**Computed mean nearest-neighbour distance, density and maximum zone-centre phonon frequency without LO shift for crystals that contain silicon**

Below are 17 crystals that contain silicon. The columns give their mean nearest-neighbour distance, density and maximum zone-centre phonon frequency without LO shift. These values come from PET-OMat-S calculations in UPET 0.3.1. The column for mean atomic mass needs no calculation. It follows directly from the formula.

```
crystal      structure  mean nearest-neighbour distance (Å)  density (g/cm³)  max. phonon at Γ, no LO shift (cm⁻¹)  mean atomic mass (u)
SiO2            P6_422                                1.623              2.4                                  1167                    20
Al4SiC2            R3m                                2.135              2.7                                   806                    23
SiGe5N8           R-3m                                1.924              6.0                                   809                    36
AlCo2Ni2Si7       Fmm2                                2.320              4.8                                   392                    38
VNi2RuSi8       P4/mmm                                2.379              4.8                                   424                    41
VCoSi2            Pmmm                                2.504              5.8                                   397                    42
NiCuSi2         Pmn2_1                                2.330              5.8                                   354                    45
TaV5Si2C4        P-3m1                                2.142              6.8                                   649                    45
Co2Ni2Si7Sn       Fmm2                                2.321              5.5                                   390                    46
Ti2SiGe           P2/m                                2.620              5.3                                   354                    49
Ag6MoSiO8           R3                                1.893              5.9                                   831                    56
TiNi2WSi4         P2/m                                2.409              7.2                                   423                    58
LaSi2           I4/mmm                                2.484              4.2                                   473                    65
HfTi2TaSi4        Pmmm                                2.622              7.5                                   378                    71
Si2Pb3C3          P3m1                                2.150              7.7                                  1086                    89
LaPt2Si           R-3m                                2.681             11.2                                   300                   139
Pt6Si2Pb           P-6                                2.532             16.2                                   356                   159
```

The maximum zone-centre phonon frequency without LO shift mostly falls as the mean nearest-neighbour distance grows. A few crystals may break this pattern. An exception: VCoSi2 has a mean nearest-neighbour distance of 2.504 Å, above the 2.330 Å of NiCuSi2. Its maximum zone-centre phonon frequency without LO shift, 397 cm⁻¹, is higher than the 354 cm⁻¹ of NiCuSi2. Compare also LaSi2 with AlCo2Ni2Si7. The mean nearest-neighbour distance is larger for LaSi2, at 2.484 Å against 2.320 Å. The maximum zone-centre phonon frequency without LO shift does not follow. For LaSi2 it is 473 cm⁻¹, and for AlCo2Ni2Si7 it is 392 cm⁻¹, so it is higher for LaSi2. Compare TaV5Si2C4 with Si2Pb3C3. Their mean nearest-neighbour distances are close, 2.142 Å and 2.150 Å. Their maximum zone-centre phonon frequencies without LO shift are not, 649 cm⁻¹ and 1086 cm⁻¹. The highest maximum zone-centre phonon frequency without LO shift belongs to SiO2, with 1167 cm⁻¹. The lowest belongs to LaPt2Si, with 300 cm⁻¹.